Below are band gaps for 11 crystals of space group Cmmm that contain oxygen. The values come from vdW-DF calculations run in SIESTA 5.4.2. Unlike the other columns, the mean atomic mass needs no calculation. The formula fixes it.

| crystal | band gap (eV) | mean atomic mass (u) |
|---|---|---|
| Ba2SrZrTi2O9 | 2.00 | 46.2 |
| ZrTiO4 | 1.96 | 33.8 |
| HfSiO4 | 1.89 | 45.1 |
| Ba2SrHfTi2O9 | 2.04 | 52.0 |
| Hf4C3O | 0.00 | 95.7 |
| HfSnO4 | 1.79 | 60.2 |
| ZrHf2VO8 | 0.00 | 52.3 |
| Ti4C3O | 0.00 | 30.4 |
| Ta2O5 | 2.10 | 63.1 |
| Ba2SrTi2SnO9 | 2.22 | 48.0 |
| TiSiO4 | 1.09 | 23.3 |

No clear link between mean atomic mass and band gap appears here. Split the table into the 3 crystals that contain strontium and the rest. The mean band gap is 2.09 eV in the first group and 1.10 eV in the second.